Band gap and formation energy results for crystals of space group R-3m

Calculations with r2SCAN+D3(BJ) in the unnamed code were carried out for 12 crystals of space group R-3m. The table lists the resulting band gap and formation energy.

```
crystal   band gap (eV)  formation energy (eV/atom)
LiScO2             4.40                      -3.112
ScAgO2             2.53                      -2.524
HfSe2              0.71                      -1.545
GaAgO2             1.13                      -1.445
CdBr2              3.45                      -1.238
Nb5CN4             0.00                      -1.094
MgGa2Se4           0.83                      -0.924
SnSb2O4            0.00                      -0.814
TiV2C2             0.00                      -0.791
Sr2N               0.00                      -0.731
Bi8Se9             0.00                      -0.384
Bi2Sb2S3           0.00                      -0.339
```

A larger band gap mostly went together with a lower formation energy. CdBr2 and HfSe2 went against this trend. CdBr2 had the larger band gap of the two (3.45 eV against 0.71 eV), yet its formation energy was higher: -1.238 eV/atom against -1.545 eV/atom. The highest formation energy in the table belonged to Bi2Sb2S3, at -0.339 eV/atom, and the lowest to LiScO2, at -3.112 eV/atom. Of the entries, 4 contain oxygen. Their mean formation energy was -1.974 eV/atom, against -0.881 eV/atom for the others.